Elastic constant C44, elastic constant C11 and basal-plane Drude plasma energy were calculated for 10 elemental crystals with PBEsol in Quantum ESPRESSO and are collected below.

| crystal | C44 (GPa) | C11 (GPa) | basal-plane Drude plasma energy (eV) |
|---|---|---|---|
| Ru (hcp) | 210 | 635 | 8.558 |
| Os (hcp) | 276 | 797 | 8.057 |
| Tc (hcp) | 147 | 533 | 7.729 |
| Re (hcp) | 172 | 655 | 7.089 |
| Li (R-3m) | 5 | 22 | 6.499 |
| Co (hcp) | 111 | 414 | 6.277 |
| Hf (hcp) | 53 | 190 | 4.164 |
| Zr (hcp) | 22 | 145 | 3.958 |
| Ti (hcp) | 42 | 180 | 3.882 |
| Sc (hcp) | 32 | 107 | 3.218 |

- In most rows a higher basal-plane Drude plasma energy goes with a higher elastic constant C44.
- Counterexample: basal-plane Drude plasma energy of Li is higher than that of Ti (6.499 eV, 3.882 eV), yet the elastic constant C44 of Li is lower (5 GPa, 42 GPa).
- The highest basal-plane Drude plasma energy belongs to Ru (8.558 eV) and the lowest to Sc (3.218 eV).